Here we compare 8 crystals that contain oxygen. For each one the table gives the electronic permittivity, minimum direct gap and birefringence. The values come from r2SCAN+D3(BJ)-ATM calculations in the unnamed plane-wave code. Before these calculations we relax all structures with r2SCAN.

| crystal | structure | electronic relative permittivity | minimum direct gap (eV) | birefringence, extraordinary less ordinary index |
|---|---|---|---|---|
| Sr3Ta2O8 | R-3m | 3.338 | 4.9 | 0.03 |
| Ba3Ta2O8 | R-3m | 3.463 | 5.3 | 0.03 |
| Ba3As2O8 | R-3m | 3.289 | 5.4 | 0.02 |
| Sr2ZrTiO6 | I4/m | 4.841 | 3.1 | 0.01 |
| Ba3P2O8 | R-3m | 3.111 | 6.0 | -0.01 |
| Ga2O3 | R-3c | 4.005 | 3.8 | -0.03 |
| Sc2AlInO6 | R3 | 4.095 | 4.6 | -0.05 |
| NaZr2BiO6 | R3 | 4.765 | 3.7 | -0.10 |

As a rule, a higher electronic permittivity comes with a smaller minimum direct gap. The rule is a tendency, not a law. An exception is Ba3Ta2O8 against Sr3Ta2O8. Its electronic permittivity is higher (3.463 against 3.338), yet its minimum direct gap is larger (5.3 eV against 4.9 eV). The minimum direct gap of Ba3P2O8 is 6.0 eV. This is the largest value here. The smallest value belongs to Sr2ZrTiO6, at 3.1 eV.